### The effective hole mass, effective electron mass and formation energy of crystals of space group Cm

GPAW was used with PBEsol to calculate the effective hole mass, effective electron mass and formation energy of 9 crystals of space group Cm. The table gives the results.

| crystal | hole mass (mₑ) | electron mass (mₑ) | formation energy (eV/atom) |
|---|---|---|---|
| ZrSiN2O | 1.4 | 1.172 | -1.7773 |
| Zn4Be2Te2Se3S | 0.3 | 0.167 | -0.5551 |
| Mg2ZnCdS4 | 0.5 | 0.189 | -1.0710 |
| Mg3Pb3Se2S4 | 0.5 | 0.287 | -0.9148 |
| Al3Ga2InAs6 | 0.1 | 0.066 | -0.3465 |
| In8SeS7 | 0.3 | 0.227 | -0.5403 |
| Sb2As2Te3S3 | 0.6 | 0.142 | -0.0906 |
| Cd5HgSe3S3 | 0.2 | 0.056 | -0.5324 |
| Ga3AlAs4 | 0.1 | 0.049 | -0.3286 |

In most pairs of crystals, the one with the higher formation energy has the smaller effective electron mass. Sb2As2Te3S3 and Cd5HgSe3S3 break the tendency. With -0.0906 eV/atom, the formation energy of Sb2As2Te3S3 is higher than the -0.5324 eV/atom of Cd5HgSe3S3. Its effective electron mass, 0.142 mₑ, is larger than the 0.056 mₑ of Cd5HgSe3S3. The formation energy ranges from -1.7773 eV/atom for ZrSiN2O to -0.0906 eV/atom for Sb2As2Te3S3.